Crystals of space group P4/mmm: computed density and formation energy

I calculated the density and formation energy of 12 crystals of space group P4/mmm with PBE in VASP. The results are in the table.

```
crystal     density (g/cm³)  formation energy (eV/atom)
Gd2YSbC                7.53                     -0.6666
Ba2CrNiO6              6.11                     -1.9006
Bi4TeSO4               8.99                     -0.9204
Sr3Fe2NiO6             5.38                     -1.8831
In3Ag                  7.74                      0.0070
MnFe3Co2               8.26                      0.0103
Ga3Ni9C                8.47                     -0.2375
Sr2TlAgO4              5.85                     -1.4162
Fe4Co3Pt              10.14                     -0.0523
La3TiAl2O9             6.35                     -3.2547
Ca2CdSnS4              3.94                     -1.2931
LaYTi2O6               5.78                     -3.0916
```

- Of the crystals in the table, MnFe3Co2 has the highest formation energy, 0.0103 eV/atom, and La3TiAl2O9 the lowest formation energy, -3.2547 eV/atom.
- In most cases, the crystal with the higher density also has the higher formation energy.
- Not every pair follows the tendency. La3TiAl2O9 has a higher density than Ca2CdSnS4 (6.35 g/cm³ against 3.94 g/cm³), yet its formation energy of -3.2547 eV/atom is lower than the -1.2931 eV/atom of Ca2CdSnS4.
- Close in density (5.85 g/cm³ for Sr2TlAgO4, 5.78 g/cm³ for LaYTi2O6), the two differ clearly in formation energy: -1.4162 eV/atom and -3.0916 eV/atom.

Whether each of these crystals can actually be made is not something these calculations show. Some are known only on paper.